**Defect formation energy and maximum shift of a host atom of lithium interstitials**

The defect formation energy and maximum shift of a host atom shown below were not measured but calculated, with SevenNet-0 in SevenNet, for 12 lithium interstitials.

```
crystal    crystal structure                                                                     defect  defect formation energy (eV)  max. shift of a host atom (Å)
Ti2AlCuO6                 R3                                          Li interstitial, cell of 41 atoms                        -0.455                           0.39
Cd3As2              P4_2/nmc                                          Li interstitial, cell of 41 atoms                        -1.075                           0.16
CaF2                fluorite                                          Li interstitial, cell of 25 atoms                         2.249                           0.17
ZnSb2O4             P4_2/mbc                                          Li interstitial, cell of 29 atoms                        -0.882                           0.76
ZrHfGe2O8                I-4                                          Li interstitial, cell of 25 atoms                         0.248                           0.22
Al2O3                   Pbcn                                          Li interstitial, cell of 41 atoms                         3.007                           0.33
Sr2MgH6                P-3m1                                          Li interstitial, cell of 28 atoms                        -0.643                           0.49
ZnCuO2                  P3m1                                          Li interstitial, cell of 37 atoms                        -1.937                           0.41
HfSiSn2O8               Immm                                          Li interstitial, cell of 25 atoms                         2.553                           0.53
Zr3TiO8                I-42m                                          Li interstitial, cell of 25 atoms                         0.224                           0.31
Si7Ge                    R3m  Li interstitial, +1% biaxial strain in the (0001) plane, cell of 33 atoms                        -0.112                           0.07
LaYO3                   P3m1                                          Li interstitial, cell of 31 atoms                         0.630                           0.35
```

Of all the crystals listed, the Li interstitial in ZnSb2O4 has the largest maximum shift of a host atom (0.76 Å) and the Li interstitial in Si7Ge the smallest (0.07 Å). Sorting the table by defect formation energy leaves the values of maximum shift of a host atom in no recognisable order, so the two appear unrelated in this set. It can also help to split the table into groups. The 8 crystals that contain oxygen have a mean maximum shift of a host atom of 0.41 Å, while the rest have a mean of 0.22 Å. The defects considered are neutral, and each energy is given for atoms that are exchanged with the pure elements.